Formation energy and maximum zone-centre phonon frequency without LO shift: results for crystals of space group R3m

For 10 crystals of space group R3m, formation energy and maximum zone-centre phonon frequency without LO shift were calculated with PBEsol using VASP. The results are listed below.

```json
[
  {"crystal": "VSiC2", "formation energy (eV/atom)": 0.09, "max. phonon at Γ, no LO shift (cm⁻¹)": 770},
  {"crystal": "ScAlMgO4", "formation energy (eV/atom)": -2.92, "max. phonon at Γ, no LO shift (cm⁻¹)": 719},
  {"crystal": "NbSiC2", "formation energy (eV/atom)": 0.12, "max. phonon at Γ, no LO shift (cm⁻¹)": 700},
  {"crystal": "Al3Ga2Sb4P", "formation energy (eV/atom)": -0.16, "max. phonon at Γ, no LO shift (cm⁻¹)": 412},
  {"crystal": "SiGe3", "formation energy (eV/atom)": 0.02, "max. phonon at Γ, no LO shift (cm⁻¹)": 392},
  {"crystal": "CrAgS2", "formation energy (eV/atom)": -0.47, "max. phonon at Γ, no LO shift (cm⁻¹)": 379},
  {"crystal": "MgZn2S3", "formation energy (eV/atom)": -1.00, "max. phonon at Γ, no LO shift (cm⁻¹)": 377},
  {"crystal": "WMoSi", "formation energy (eV/atom)": 0.14, "max. phonon at Γ, no LO shift (cm⁻¹)": 366},
  {"crystal": "Hf2NiPtGe2", "formation energy (eV/atom)": -0.88, "max. phonon at Γ, no LO shift (cm⁻¹)": 246},
  {"crystal": "CdPbTe2", "formation energy (eV/atom)": -0.22, "max. phonon at Γ, no LO shift (cm⁻¹)": 142}
]
```

At the top of the maximum zone-centre phonon frequency without LO shift range is VSiC2 with 770 cm⁻¹. At the bottom is CdPbTe2 with 142 cm⁻¹. In this table, formation energy and maximum zone-centre phonon frequency without LO shift show no clear relation.

Calculations like these say nothing about whether every crystal here can be made, and some are known only on paper.